Calculated volume per atom, minimum direct gap and density of crystals of space group P2_1/c

We ran r2SCAN+D3(BJ) calculations in VASP 6.6.1 for 13 crystals of space group P2_1/c. The table shows the resulting volume per atom, minimum direct gap and density.

| crystal | volume per atom (Å³) | minimum direct gap (eV) | density (g/cm³) |
|---|---|---|---|
| H3CF | 8.49 | 7.747 | 1.331 |
| S3Cl2 | 23.39 | 2.089 | 2.372 |
| CdH6C2 | 9.86 | 4.187 | 2.666 |
| TeH3C4 | 13.29 | 2.110 | 2.791 |
| AsS | 24.92 | 1.996 | 3.565 |
| GeBr4 | 34.22 | 3.437 | 3.807 |
| Se3Cl2 | 26.18 | 1.858 | 3.905 |
| SnBr4 | 36.35 | 2.979 | 4.005 |
| Se | 30.47 | 1.509 | 4.304 |
| InI3 | 44.04 | 2.566 | 4.671 |
| Te3Cl2 | 30.97 | 1.585 | 4.865 |
| ZrSe2 | 23.22 | 1.010 | 5.939 |
| ZnSnN2 | 14.02 | 0.503 | 6.281 |

A higher density tends to go with a smaller minimum direct gap. The trend fails for GeBr4 and S3Cl2. GeBr4 has the higher density of the two, 3.807 g/cm³ against 2.372 g/cm³. Still, its minimum direct gap is larger, at 3.437 eV against 2.089 eV.

This also happens for SnBr4 and AsS. SnBr4 has the higher density, 4.005 g/cm³ compared with 3.565 g/cm³. Still, the minimum direct gap of SnBr4 is larger, 2.979 eV compared with 1.996 eV. The mean density is 2.263 g/cm³ for the 3 crystals that contain carbon and 4.371 g/cm³ for the rest.